We calculated maximum gap near the Fermi level and defect formation energy for 10 point defects in crystals that contain phosphorus with PBEsol, using Quantum ESPRESSO 7.5. The table gives the results.

| crystal | crystal structure | defect | max. gap near the Fermi level (eV) | defect formation energy (eV) |
|---|---|---|---|---|
| Al2GaP3 | C222 | Ga vacancy, cell of 23 atoms | 1.2 | 4.47 |
| AlGa2AsP2 | Cm | Ga vacancy (next to 2 As and 2 P), cell of 35 atoms | 1.2 | 3.92 |
| Ga4As3P | P-43m | P vacancy, cell of 31 atoms | 0.5 | 3.48 |
| AlInAsP | Pmm2 | P vacancy, cell of 31 atoms | 0.7 | 3.19 |
| GaAlP2 | R3m | P vacancy (next to 3 Ga and 1 P), cell of 27 atoms | 0.8 | 2.42 |
| GaIn3As2P2 | Pm | As vacancy (next to 1 Ga and 3 In), cell of 31 atoms | 0.5 | 1.80 |
| Ga2In2AsP3 | R3m | In-on-Ga antisite (next to 1 As and 3 P), cell of 32 atoms | 0.2 | 0.22 |
| Al6InAs2P5 | Imm2 | P-on-As antisite (next to 2 Al and 2 In), cell of 28 atoms | 1.2 | −0.23 |
| GaP | zinc blende | O interstitial, cell of 33 atoms | 1.3 | −1.19 |
| Al2SbP | R3m | F interstitial, cell of 29 atoms | 0.5 | −3.34 |

The defect formation energy varies without clear regard to the maximum gap near the Fermi level. The defect formation energy is highest for the Ga vacancy in Al2GaP3, at 4.47 eV, and lowest for the F interstitial in Al2SbP, at −3.34 eV. Of the crystals listed, 7 contain gallium. Their mean defect formation energy is 2.16 eV, compared with −0.13 eV for the others.

Defect energies are for neutral defects, with atoms exchanged with the pure elements.